**Table of energy above the bulk and layer spacing for sheets that contain zirconium**

The table lists the energy above the bulk and layer spacing of 15 sheets that contain zirconium. All values come from calculations with PBE+D3(BJ) in GPAW.

| crystal | form | energy above the bulk (J/m²) | layer spacing (Å) |
|---|---|---|---|
| ZrSnS4 | 2 layers | 0.37 | 5.79 |
| Zr3Se2S4 | 2 layers | 0.43 | 5.89 |
| Zr2Sn2Se3S5 | 2 layers | 0.40 | 5.91 |
| ZrSe2 | 4 layers | 0.49 | 6.04 |
| ZrHf2Se6 | 3 layers | 0.46 | 6.08 |
| ZrHf4Se10 | 2 layers | 0.46 | 6.09 |
| Zr2TeSeS2 | 2 layers | 0.45 | 6.13 |
| Zr2HfTeSe5 | 2 layers | 0.47 | 6.21 |
| ZrAsBr | 2 layers | 0.44 | 6.24 |
| Zr2TeSe3 | 2 layers | 0.49 | 6.25 |
| Zr2TeSe2S | 2 layers | 0.45 | 6.27 |
| ZrPI | 4 layers | 0.67 | 6.30 |
| ZrMoTeO8 | 2 layers | 0.51 | 6.32 |
| ZrTeSe | 5 layers | 0.52 | 6.35 |
| SrZrTe6 | 2 layers | 0.54 | 12.65 |

A higher energy above the bulk generally goes along with a larger layer spacing in this table, although the trend is not strict. Compared with ZrAsBr, ZrSe2 has a higher energy above the bulk (0.49 J/m² against 0.44 J/m²) and still a layer spacing that is smaller (6.04 Å against 6.24 Å). Another exception appears with Zr2TeSe2S and Zr2HfTeSe5. Although Zr2HfTeSe5 has the higher energy above the bulk, 0.47 J/m² compared with 0.45 J/m² for Zr2TeSe2S, its layer spacing of 6.21 Å is smaller than that of Zr2TeSe2S, which is 6.27 Å. Of all entries, SrZrTe6 has the largest layer spacing (12.65 Å) and ZrSnS4 the smallest layer spacing (5.79 Å).